Computed minimum direct gap and effective hole mass for a set of crystals that contain tellurium

The table lists the minimum direct gap and effective hole mass of 10 crystals that contain tellurium, calculated with LDA in SIESTA. All calculations use structures previously relaxed with PBEsol. The mean atomic mass is not a calculated result. It follows from the chemical formula.

```
crystal      structure  mean atomic mass (u)  minimum direct gap (eV)  hole mass (mₑ)
Pb5Te2S3          R-3m                138.74                     0.40            0.11
Zn2CdHgTe4        P3m1                119.27                     0.32            0.10
Zn3HgTe4        P6_3mc                113.39                     0.74            0.15
Zn3CdTe4        P6_3mc                102.37                     1.09            0.20
MgZn2Cd2Te5       Imm2                101.79                     1.06            0.20
Sn4TeSe4S3        P3m1                 84.54                     0.60            0.61
LiInTe            Pnma                 83.12                     0.98            0.33
Zn6TeSe4S         P3m1                 72.32                     0.45            0.27
Mg2Zn4Te3S3       P3m1                 65.76                     0.70            0.29
Mg6TeSe4S         P3m1                 51.78                     1.52            0.49
```

A larger effective hole mass mostly goes with a lower mean atomic mass in these crystals. An exception is Sn4TeSe4S3: its effective hole mass is larger than that of Mg2Zn4Te3S3 (0.61 mₑ against 0.29 mₑ), yet its mean atomic mass is higher (84.54 u against 65.76 u). For the 3 members that contain selenium, the mean effective hole mass is 0.46 mₑ. For all other members it is 0.20 mₑ. The effective hole mass ranges from 0.10 mₑ for Zn2CdHgTe4 to 0.61 mₑ for Sn4TeSe4S3.